Computed distance to the site's neighbours and change in volume per atom for point defects in crystals that contain niobium

Below are the distance to the site's neighbours and change in volume per atom of 10 point defects in crystals that contain niobium, obtained from PET-OMAD-S calculations in UPET 0.3.1.

```
crystal     crystal structure                                               defect  mean distance to neighbours (Å)  change in volume (%)
Nb6AlSb                  Pm-3                                             12.5% Pb                             2.98                 0.581
Nb3Sb                P4_2/mmc    4.17% Ti, −1.6% biaxial strain in the (001) plane                             3.01                -0.204
Hf2NbN3                 P-3m1                           Ta-doped, cell of 24 atoms                             2.20                -0.126
NbMo2                   P-3m1                                             16.7% Ta                             2.76                 0.040
TaNbC                    P3m1                                              16.7% V                             2.08                -1.804
Nb4Al2CN                P-3m1                           Ti-doped, cell of 32 atoms                             2.11                -0.402
NbSiC2                     Cm  12.5% Sb, +1.2% biaxial strain in the (11-20) plane                             2.11                 1.333
TaNbN2                    P-6                                              5.56% C                             2.14                 0.312
Hf2Nb2PC2N             I4/mmm                            O-doped, cell of 32 atoms                             2.42                 0.476
NbSb2                    C2/m                                              8.33% W                             2.89                -0.497
```

Between the distance to the site's neighbours and the change in volume per atom of these crystals there is no clear connection. Splitting the table into the 3 crystals that contain antimony and the rest gives a mean distance to the site's neighbours of 2.96 Å for the first group and 2.26 Å for the second.